Calculated lattice parameter a and density of states near the Fermi level of crystals of space group P3m1

This table holds calculated lattice parameter a and density of states near the Fermi level for 12 crystals of space group P3m1. The method is MS-PBEl, and the program is VASP 6.6.1. Mean atomic mass comes from the formula, not from the calculations. Such calculations say nothing about whether every one of these crystals can be made, and some have been described only on paper.

```
crystal,a (Å),mean atomic mass (u),DOS within 0.2 eV of the Fermi level (states/eV per atom)
TiCrSiC3,3.1833,27,0.193
TiTaSi2C4,3.2210,42,0.280
TiWSiC3,3.1821,49,0.370
TaWSi2C4,3.1662,59,0.391
NbGaN2,3.1926,48,0.396
TiMoSiC3,3.1833,35,0.415
NbVN2,3.0911,43,0.427
NbAlN2,3.1546,37,0.448
V3Al2WC2,2.9328,52,0.548
V3Ga2WC2,2.9574,63,0.555
RuWN2,2.8490,78,0.573
WMoN2,2.9115,77,0.650
```

The density of states near the Fermi level is highest for WMoN2, at 0.650 states/eV per atom, and lowest for TiCrSiC3, at 0.193 states/eV per atom. A larger lattice parameter a tends to go with a lower density of states near the Fermi level. Against this tendency, the lattice parameter a of NbGaN2 exceeds that of TiWSiC3 (3.1926 Å against 3.1821 Å), while its density of states near the Fermi level is higher: 0.396 states/eV per atom against 0.370 states/eV per atom.